Crystals that contain platinum, calculated Fermi velocity and density of states near the Fermi level

For 17 crystals that contain platinum, the Fermi velocity and density of states near the Fermi level given below were calculated with rSCAN, using VASP. The structures used here had been relaxed previously with a separate method, PBEsol. The column of mean atomic mass depends only on the formula of each crystal, not on the calculations.

<table>
<tr><th>crystal</th><th>mean atomic mass (u)</th><th>mean Fermi velocity (×10⁵ m/s)</th><th>DOS within 0.2 eV of the Fermi level (states/eV per atom)</th></tr>
<tr><td>FePd2Pt (Heusler)</td><td>115.9</td><td>3.40</td><td>0.68</td></tr>
<tr><td>Mn2FePt (F-43m)</td><td>90.2</td><td>3.72</td><td>0.76</td></tr>
<tr><td>PtMo (Pmma)</td><td>145.5</td><td>4.07</td><td>0.65</td></tr>
<tr><td>FeCuPt2 (P4/mmm)</td><td>127.4</td><td>4.16</td><td>0.63</td></tr>
<tr><td>CoPtSi (half-Heusler)</td><td>94.0</td><td>6.64</td><td>0.43</td></tr>
<tr><td>NiPtSi (half-Heusler)</td><td>94.0</td><td>7.11</td><td>0.57</td></tr>
<tr><td>PtSiGe (I-4m2)</td><td>98.6</td><td>7.21</td><td>0.45</td></tr>
<tr><td>CdPt (WC type)</td><td>153.7</td><td>7.37</td><td>0.50</td></tr>
<tr><td>LuPtSn2 (P4/mmm)</td><td>151.9</td><td>7.48</td><td>0.42</td></tr>
<tr><td>PtGe2 (fluorite)</td><td>113.4</td><td>8.08</td><td>0.37</td></tr>
<tr><td>CuPtSb2 (P-3m1)</td><td>125.5</td><td>8.21</td><td>0.32</td></tr>
<tr><td>CuPt (WC type)</td><td>129.3</td><td>8.32</td><td>0.38</td></tr>
<tr><td>Cu2AgPt (R-3m)</td><td>107.5</td><td>9.53</td><td>0.31</td></tr>
<tr><td>ZnCd2Pt (P4/mmm)</td><td>121.3</td><td>10.29</td><td>0.32</td></tr>
<tr><td>Al2Pt (antifluorite)</td><td>83.0</td><td>10.37</td><td>0.37</td></tr>
<tr><td>Ga2Pt (antifluorite)</td><td>111.5</td><td>11.45</td><td>0.35</td></tr>
<tr><td>In2Pt (antifluorite)</td><td>141.6</td><td>12.04</td><td>0.36</td></tr>
</table>

The table shows a tendency for the Fermi velocity and the density of states near the Fermi level to vary in opposite directions. Al2Pt departs from this tendency: its Fermi velocity is higher than that of CuPtSb2 (10.37 ×10⁵ m/s against 8.21 ×10⁵ m/s), yet its density of states near the Fermi level is higher (0.37 states/eV per atom against 0.32 states/eV per atom). In2Pt and Cu2AgPt also run counter to the tendency. Although In2Pt has the higher Fermi velocity, at 12.04 ×10⁵ m/s compared with 9.53 ×10⁵ m/s, its density of states near the Fermi level of 0.36 states/eV per atom is higher than the 0.31 states/eV per atom of Cu2AgPt.